### Young's modulus, transverse speed of sound and minimum optical phonon frequency in crystals that contain phosphorus

We use the unnamed code to calculate, with PBEsol, the Young's modulus, transverse speed of sound and minimum optical phonon frequency of 19 crystals that contain phosphorus. The table collects the results.

| crystal | structure | Young's modulus (GPa) | transverse speed of sound (km/s) | min. optical phonon at Γ (cm⁻¹) |
|---|---|---|---|---|
| Cd2PCl | R3m | 25.27 | 1.4 | 33.22 |
| RbPF6 | R-3 | 17.30 | 1.4 | 26.65 |
| AlGaP2Se8 | C2 | 34.17 | 1.8 | 38.83 |
| MgCdPb2P4 | I-4 | 61.15 | 2.1 | 51.57 |
| In4AsP3 | Cm | 79.67 | 2.5 | 46.88 |
| In7AsP6 | Cm | 81.23 | 2.5 | 47.70 |
| Cd2Ge2AsP3 | C2 | 89.68 | 2.7 | 53.86 |
| GaIn4P5 | R3m | 88.81 | 2.7 | 39.43 |
| MgGeAsP | I2_12_12_1 | 71.68 | 2.7 | 79.51 |
| Al6Sb5P | Pmm2 | 78.80 | 2.8 | 48.34 |
| AlGa2In3P6 | C222 | 100.90 | 3.0 | 72.58 |
| Al3GaIn2P6 | P3m1 | 102.72 | 3.4 | 41.09 |
| Ga5AsP3N | Imm2 | 135.90 | 3.4 | 65.23 |
| TaNbP2 | Pc | 303.30 | 3.7 | 136.60 |
| Zn2SiGeP4 | I-4 | 132.64 | 3.7 | 96.83 |
| Mo2AsP | P-6m2 | 324.33 | 4.0 | 193.99 |
| CuSi2P3 | Imm2 | 143.34 | 4.1 | 88.19 |
| MoP2 | Cmc2_1 | 329.46 | 4.7 | 217.18 |
| Al4PN3 | P-43m | 209.28 | 5.3 | 236.58 |

If we take the 3 crystals that contain cadmium, their transverse speed of sound averages 2.1 km/s. The rest average 3.2 km/s. Where the transverse speed of sound is higher, the Young's modulus tends to be higher too.

MgGeAsP and In7AsP6 break the tendency. The transverse speed of sound is higher for MgGeAsP (2.7 km/s, against 2.5 km/s), while the Young's modulus is lower for MgGeAsP (71.68 GPa, against 81.23 GPa). Another exception appears when we compare Al6Sb5P with Cd2Ge2AsP3. Although Al6Sb5P shows the higher transverse speed of sound (2.8 km/s against 2.7 km/s for Cd2Ge2AsP3), its Young's modulus is lower, with 78.80 GPa against 89.68 GPa.